## Crystals that contain silicon compared by band gaps

We calculate the band gaps of 9 crystals that contain silicon. We use rev-vdW-DF2 and run the calculations in VASP. The table below shows the results. Before these calculations we relax all structures with HSE06. The formula fixes the mean atomic mass. The calculations do not produce it.

```
crystal      structure  mean atomic mass (u)  band gap (eV)
HfSiO4        I4_1/amd                 45.10           5.43
Zn2SiSnO6           R3                 37.35           2.50
Si3Sn3N8          Imm2                 39.46           1.65
Si2GeSn3N8          Cm                 42.64           1.30
MgSiAs2          I-42d                 50.56           1.19
MgSiSbAs           P-4                 62.27           0.96
MgSiSb2          I-42d                 73.98           0.94
SiGe2Sn3N8          Cm                 45.82           0.88
MgSiSbAs    I2_12_12_1                 62.27           0.65
```

MgSiSbAs (I2_12_12_1) shows the smallest band gap, 0.65 eV. HfSiO4 shows the largest, 5.43 eV. As a rule, a higher mean atomic mass comes with a smaller band gap. The rule is a tendency, not a law. Si3Sn3N8 has a mean atomic mass of 39.46 u and a band gap of 1.65 eV. HfSiO4 has a higher mean atomic mass, 45.10 u. Its band gap, 5.43 eV, is nonetheless larger. This pair goes against the trend. Group the crystals. Those that contain magnesium (4 of them) average 0.93 eV in band gap. The remaining ones average 2.35 eV. Compare HfSiO4 with SiGe2Sn3N8. The mean atomic mass is almost equal (45.10 u and 45.82 u). The band gap is not (5.43 eV and 0.88 eV).